# Computed density and lattice parameter a of crystals of the ReO3 type

For 8 crystals of the ReO3 type, the table gives the density and lattice parameter a that VASP yields at the PBEsol level. Unlike the other columns, the mean atomic mass depends only on the formula.

```
crystal  density (g/cm³)  a (Å)  mean atomic mass (u)
CuAu3              10.29   4.73                 163.6
Cu3N                6.34   3.77                  51.2
WSe3                5.97   4.89                 105.2
TaF3                5.83   4.08                  59.5
PdGe3               4.75   4.84                  81.1
InSb3               4.50   5.62                 120.0
In3Bi               4.14   6.05                 138.4
ZrO3                3.28   4.13                  34.8
```

Where the mean atomic mass is higher, the lattice parameter a is usually larger too. An exception is CuAu3, whose mean atomic mass of 163.6 u is higher than that of WSe3 (105.2 u), while its lattice parameter a, 4.73 Å, is smaller than that of WSe3, 4.89 Å.